We worked through 9 films that contain silicon in SIESTA, computing the work function and density of states near the Fermi level of each with vdW-DF-cx, and the results went into the table below. All the crystal structures had been relaxed beforehand with r2SCAN, and those were the structures the calculations used.

| crystal | crystal structure | film | work function (eV) | DOS within 0.2 eV of the Fermi level (states/eV per atom) |
|---|---|---|---|---|
| PdPtSi(100) | I-4m2 | 8.1 Å | 5.0 | 0.42 |
| Si7C(100) | C2/m | 7.5 Å | 4.8 | 0.34 |
| TiIrSi2(010) | Pmc2_1 | 13.9 Å | 4.6 | 0.63 |
| ZrNi2Si2(100) | I4/mmm | 9.3 Å | 4.4 | 0.71 |
| TiNiSiGe(100) | Pmn2_1 | 7.7 Å | 4.2 | 0.51 |
| NbWSi4(100) | Cmmm | 9.1 Å | 4.1 | 0.55 |
| TiSi(110) | Pnma | 9.5 Å | 3.9 | 0.57 |
| TaWSi(010) | Ima2 | 9.0 Å | 3.7 | 0.86 |
| HfNi2Si(001) | Pmma | 6.0 Å | 3.7 | 0.87 |

There was a rough trend the other way round: a larger work function tended to come with a lower density of states near the Fermi level. An exception we marked was TiIrSi2(010). Its work function of 4.6 eV was larger than the 4.2 eV of TiNiSiGe(100), but its density of states near the Fermi level of 0.63 states/eV per atom came out higher than the 0.51 states/eV per atom of TiNiSiGe(100).